# Values of substitution energy and change in volume per atom for antimony-doped crystals

Calculated substitution energy and change in volume per atom are given here for 10 antimony-doped crystals. The method is PBE, and the program is GPAW.

\begin{tabular}{lrrrr}
\hline
crystal & crystal structure & defect & substitution energy (eV) & change in volume (\%) \\
\hline
Sn4SeS7 & R3m & Sb-doped, cell of 24 atoms & 1.0 & 0.4 \\
Ge4Sn & R3m & Sb-doped, cell of 30 atoms & 0.4 & 0.7 \\
PdSe2 & Pa-3 & Sb-doped, cell of 24 atoms & -0.4 & 0.9 \\
NbC & zinc blende & Sb-doped, cell of 32 atoms & 3.3 & 0.9 \\
Ba2ZrSnO6 & P4/mmm & Sb-doped, cell of 40 atoms & 1.4 & 1.0 \\
Si6GeSn & P-42m & Sb-doped, cell of 32 atoms & 0.9 & 1.1 \\
Si7Ge3 & Imm2 & Sb-doped, cell of 30 atoms & 1.0 & 1.2 \\
CdS & NiAs type & Sb-doped, cell of 36 atoms & 1.1 & 1.4 \\
SiGe & Imm2 & Sb-doped, −1\% biaxial strain in the (001) plane, cell of 32 atoms & 0.8 & 1.4 \\
S & P3\_121 & Sb-doped, cell of 27 atoms & 0.4 & 3.9 \\
\hline
\end{tabular}

No clear link between the substitution energy and the change in volume per atom appears in these data.

Defect energies are given for neutral defects. The reference for exchanged atoms is the pure elements.